## Crystals of space group I4_1/amd compared by net spin moment per atom, degree of spin polarisation near the Fermi level and mean nearest-neighbour distance

Here we compare 7 crystals of space group I4_1/amd by their net spin moment per atom, degree of spin polarisation near the Fermi level and mean nearest-neighbour distance. The values are not measured but calculated, with PBEsol in VASP 6.6.1. The mean atomic mass follows from the formula of each crystal and is not among the calculated results.

| crystal | net moment per atom (μB) | degree of spin polarisation (%) | mean atomic mass (u) | mean nearest-neighbour distance (Å) |
|---|---|---|---|---|
| VO2 | 0.33 | 94.71 | 27.6 | 1.9028 |
| LiFeS2 | 0.63 | 66.12 | 31.7 | 2.2856 |
| LiFeSe2 | 0.64 | 68.65 | 55.2 | 2.4155 |
| FeNi | 1.62 | 65.72 | 57.3 | 2.4764 |
| TiAg | 0.68 | 52.69 | 77.9 | 2.8463 |
| NiPd | 0.52 | 78.54 | 82.6 | 2.5935 |
| NiAg | 0.11 | 51.27 | 83.3 | 2.6599 |

Ordering the crystals by net spin moment per atom does not bring any evident order to their degree of spin polarisation near the Fermi level. No crystal in the table exceeds FeNi in net spin moment per atom, which reaches 1.62 μB there, and none falls below NiAg, at 0.11 μB.